Data for point defects in crystals that contain nitrogen: calculated gap between filled and empty levels and maximum shift of a host atom

This table collects calculated gap between filled and empty levels and maximum shift of a host atom for 8 point defects in crystals that contain nitrogen. The method throughout is GFN1-xTB, and the program is tblite.

```
crystal	crystal structure	defect	gap between filled and empty levels (eV)	max. shift of a host atom (Å)
Si4GeSnN8	Pm	Si vacancy (site 3 of 4), cell of 27 atoms	0.5	1.643
HfSi4GeN8	I-4	Si interstitial, cell of 29 atoms	1.1	0.980
B3P2N	Imm2	O interstitial, cell of 31 atoms	0.8	0.554
Si5SnN8	Pm	Sn interstitial, cell of 29 atoms	0.6	0.528
BN	R3m	B-on-N antisite, cell of 64 atoms	1.0	0.433
Si5GeN8	Pm	Ge interstitial, cell of 29 atoms	1.5	0.277
B2PN	P3m1	N-on-P antisite, cell of 36 atoms	1.3	0.232
Si2GeN4	I-42d	Si-on-Ge antisite, cell of 28 atoms	3.4	0.130
```

The gap between filled and empty levels and the maximum shift of a host atom tend to run in opposite directions here. Where the gap between filled and empty levels is larger, the maximum shift of a host atom is mostly smaller. The Si interstitial in HfSi4GeN8 and the Sn interstitial in Si5SnN8 show an exception. The gap between filled and empty levels is larger for the Si interstitial in HfSi4GeN8 (1.1 eV, against 0.6 eV for the Sn interstitial in Si5SnN8), yet the maximum shift of a host atom of the Si interstitial in HfSi4GeN8 is larger: 0.980 Å against 0.528 Å. Among these crystals the maximum shift of a host atom is largest for the Si vacancy in Si4GeSnN8 and smallest for the Si-on-Ge antisite in Si2GeN4, with values of 1.643 Å and 0.130 Å.